## Crystals of the Cu3Au type: density of states near the Fermi level and Fermi velocity

This table gathers calculated density of states near the Fermi level and Fermi velocity for 18 crystals of the Cu3Au type. The calculations were done in CP2K with PBEsol. Note for the mean atomic mass: it comes from the formula alone, not from the calculations.

```
crystal  DOS within 0.2 eV of the Fermi level (states/eV per atom)  mean Fermi velocity (×10⁵ m/s)  mean atomic mass (u)
InCd3                                                         0.34                          14.435                 113.0
In3Cu                                                         0.44                          12.913                 102.0
ZnAg3                                                         0.27                          12.402                  97.2
Mg3Sn                                                         0.37                          11.236                  47.9
Al3Pt                                                         0.44                           6.766                  69.0
Cu3Pd                                                         0.40                           5.989                  74.3
TiAl3                                                         0.58                           5.289                  32.2
PdRu3                                                         1.14                           5.271                 102.4
ZnPt3                                                         0.83                           4.526                 162.7
AlPt3                                                         0.63                           3.838                 153.1
La3Al                                                         1.19                           3.725                 110.9
Fe3Pd                                                         1.08                           3.207                  68.5
Fe3W                                                          0.99                           3.196                  87.8
Pt3Sn                                                         0.32                           3.072                 176.0
Fe3Ni                                                         1.31                           2.781                  56.6
MnNi3                                                         0.97                           2.776                  57.8
Ti3Mn                                                         1.63                           2.755                  49.6
TaPt3                                                         1.22                           2.610                 191.5
```

Of the crystals in the table, Ti3Mn has the highest density of states near the Fermi level, at 1.63 states/eV per atom, and ZnAg3 has the lowest density of states near the Fermi level, at 0.27 states/eV per atom. On the whole, the density of states near the Fermi level goes down as the Fermi velocity goes up: where the Fermi velocity is higher, the density of states near the Fermi level tends to be lower. The tendency does not hold everywhere. Compare TiAl3 and Pt3Sn: the Fermi velocity is 5.289 ×10⁵ m/s for TiAl3 and 3.072 ×10⁵ m/s for Pt3Sn, while the density of states near the Fermi level is 0.58 states/eV per atom for TiAl3 and 0.32 states/eV per atom for Pt3Sn, so the density of states near the Fermi level of TiAl3 is higher.